Results for crystals that contain gold: densities of states near the Fermi level

This table holds calculated densities of states near the Fermi level for 15 crystals that contain gold. The calculations used PBE and were run in VASP. All structures had first been relaxed using PBEsol. The atomic mass column is taken from the formula. It was not calculated.

\begin{tabular}{lrrr}
\hline
crystal & structure & mean atomic mass (u) & DOS within 0.2 eV of the Fermi level (states/eV per atom) \\
\hline
Fe3CoAu2 & P3m1 & 103.40 & 1.243 \\
Ti2AuPt & P4/mmm & 121.95 & 1.217 \\
AlNi6Au & P4/mmm & 72.01 & 1.130 \\
Mn6AlAuC2 & P4/mmm & 57.76 & 0.654 \\
AuRhBi4 & I422 & 189.30 & 0.530 \\
Ni2AuSn & Heusler & 108.27 & 0.517 \\
AuRhPb4 & I422 & 188.11 & 0.508 \\
InNiAu & P6\_3/mmc & 123.49 & 0.438 \\
Cu2AuSn & P-6m2 & 110.69 & 0.410 \\
NiAuSn8 & C222 & 120.53 & 0.387 \\
CuAuBi & P4/nmm & 156.50 & 0.374 \\
Al3Ni2Au3 & P4mm & 98.66 & 0.372 \\
Al3Ga3Au2 & P-4m2 & 85.51 & 0.347 \\
InAu4Sn & C2 & 170.23 & 0.310 \\
Al2Cu2Ag2Au3 & P3m1 & 109.75 & 0.280 \\
\hline
\end{tabular}

Fe3CoAu2 has the highest density of states near the Fermi level in the table, at 1.243 states/eV per atom. Al2Cu2Ag2Au3 has the lowest, at 0.280 states/eV per atom. The density of states near the Fermi level does not follow the mean atomic mass in any clear way in these data.